Using FLEUR MaX-R8.1 with LDA (VWN), we calculated the minimum direct gap and effective electron mass of 6 crystals that contain oxygen. The table summarizes the values. The calculations were performed on crystal structures previously relaxed with r2SCAN. The mean atomic mass in the table is not a result of the calculations. It follows directly from the formula.

| crystal | minimum direct gap (eV) | electron mass (mₑ) | mean atomic mass (u) |
|---|---|---|---|
| TiO2 (fluorite) | 1.726 | 0.7 | 26.6 |
| K2O (antifluorite) | 2.242 | 0.4 | 31.4 |
| ZrO2 (fluorite) | 3.654 | 0.8 | 41.1 |
| KTi2BiO6 (Fm-3m) | 1.629 | 0.3 | 44.0 |
| BaHfAl2O6 (P4/mmm) | 2.482 | 0.5 | 46.6 |
| HfO2 (fluorite) | 3.611 | 0.8 | 70.2 |

The largest minimum direct gap in the table belongs to ZrO2 (3.654 eV), and the smallest belongs to KTi2BiO6 (1.629 eV). In most cases, a larger effective electron mass goes together with a larger minimum direct gap. Compare TiO2 and K2O: the effective electron mass is larger for TiO2 (0.7 mₑ as opposed to 0.4 mₑ), yet the minimum direct gap of TiO2 is smaller, at 1.726 eV against 2.242 eV. Moving one element down its group does not change the minimum direct gap in one direction here: TiO2 1.726 eV, ZrO2 3.654 eV, HfO2 3.611 eV.